This table gathers calculated values of the volume per atom, Poisson's ratio, elastic constant C12 and maximum atomic spin moment for 6 crystals that contain vanadium. All of them come from PBE calculations run in VASP. PBE usually gives volumes slightly larger than measured, and so densities slightly too low.

```
crystal	structure	volume per atom (Å³)	Poisson's ratio	C12 (GPa)	max. spin moment of an atom (μB)
ZrVF6	Fm-3m	17.18	0.3124	13.4	2.59
TiVMnCo	P4mm	12.52	0.3199	121.0	0.84
VNiSi	half-Heusler	13.72	0.3108	129.9	0.81
VPd3	Cu3Au type	14.79	0.2995	142.9	1.40
VN	rock salt	8.74	0.2816	167.4	0.33
VO2	rutile	9.97	0.2796	206.9	1.05
```

The highest elastic constant C12 in this set belongs to VO2 (206.9 GPa), and the lowest elastic constant C12 belongs to ZrVF6 (13.4 GPa). Comparing the columns shows that a lower elastic constant C12 mostly accompanies a higher Poisson's ratio, even if the pattern has exceptions.

One exception is TiVMnCo compared with ZrVF6. Although the Poisson's ratio of TiVMnCo is higher, at 0.3199 against 0.3124, its elastic constant C12 of 121.0 GPa is higher than the 13.4 GPa of ZrVF6. The crystals ZrVF6 and VNiSi have nearly the same Poisson's ratio (0.3124 and 0.3108) but clearly different values of elastic constant C12, 13.4 GPa and 129.9 GPa respectively.